### Calculated density of states near the Fermi level and mean nearest-neighbour distance of films that contain lead

The following table gives calculated values for the density of states near the Fermi level and mean nearest-neighbour distance of 9 films that contain lead. The calculations were carried out in Quantum ESPRESSO with PBE.

| crystal | crystal structure | film | DOS within 0.2 eV of the Fermi level (states/eV per atom) | mean nearest-neighbour distance (Å) |
|---|---|---|---|---|
| Y3Ga4Pb2(11-20) | – | 13 Å, Pb at the surface | 0.5 | 2.7599 |
| SiGe2Pb3(11-20) | P3m1 | 6.8 Å | 0.4 | 2.7078 |
| PtRhPb4(110) | Cmme | 10.1 Å | 0.7 | 2.8171 |
| SiGePb4(101) | P4/mmm | 8.3 Å | 0.6 | 2.9982 |
| Cu3Au3Pb2Sb4(10-10) | – | 11 Å, Pb at the surface | 0.3 | 2.6987 |
| Au3Sn8Pb4(001) | – | 10 Å, Pb at the surface | 0.5 | 2.8445 |
| HfVPb(001) | – | 7 Å, Pb at the surface | 1.5 | 2.8299 |
| Pt4Si2GePb(010) | – | 12 Å, Pb at the surface | 0.4 | 2.4474 |
| PtPb(10-10) | NiAs type | 15.2 Å | 0.6 | 2.8087 |

The table suggests a connection between mean nearest-neighbour distance and density of states near the Fermi level. Crystals with a larger mean nearest-neighbour distance usually show a higher density of states near the Fermi level as well. Not every crystal fits this picture. For SiGePb4(101) the mean nearest-neighbour distance is 2.9982 Å, which is larger than the 2.8299 Å of HfVPb(001), but for HfVPb(001) the density of states near the Fermi level is 1.5 states/eV per atom, and that of SiGePb4(101), 0.6 states/eV per atom, is lower.